Here we collect the mean nearest-neighbour distance, work function, layer spacing and band gap of 8 sheets that contain tungsten. The values come from calculations with PBE+D3(BJ), run in the unnamed plane-wave code.

<table>
<tr><th>crystal</th><th>form</th><th>mean nearest-neighbour distance (Å)</th><th>work function (eV)</th><th>layer spacing (Å)</th><th>band gap (eV)</th></tr>
<tr><td>WTe2</td><td>2 layers</td><td>2.75</td><td>4.35</td><td>6.87</td><td>0.0</td></tr>
<tr><td>TaWSe4</td><td>2 layers</td><td>2.55</td><td>5.33</td><td>6.33</td><td>0.0</td></tr>
<tr><td>NbWSe4</td><td>3 layers</td><td>2.55</td><td>5.42</td><td>6.25</td><td>0.0</td></tr>
<tr><td>ReWSe4</td><td>3 layers</td><td>2.51</td><td>4.14</td><td>6.43</td><td>0.0</td></tr>
<tr><td>NbW2Se2S4</td><td>2 layers</td><td>2.44</td><td>5.61</td><td>6.07</td><td>0.0</td></tr>
<tr><td>TaWS4</td><td>2 layers</td><td>2.42</td><td>5.84</td><td>6.01</td><td>0.0</td></tr>
<tr><td>NbWS4</td><td>2 layers</td><td>2.42</td><td>5.92</td><td>5.91</td><td>0.0</td></tr>
<tr><td>VWS4</td><td>4 layers</td><td>2.36</td><td>5.89</td><td>5.91</td><td>0.0</td></tr>
</table>

The mean nearest-neighbour distance ranges from 2.36 Å for VWS4 to 2.75 Å for WTe2. There is a trend between the mean nearest-neighbour distance and the layer spacing. Crystals with a larger mean nearest-neighbour distance mostly show a larger layer spacing. NbWSe4 and ReWSe4 go against this trend. NbWSe4 has the larger mean nearest-neighbour distance of the two, 2.55 Å against 2.51 Å. Yet its layer spacing is smaller: 6.25 Å against 6.43 Å.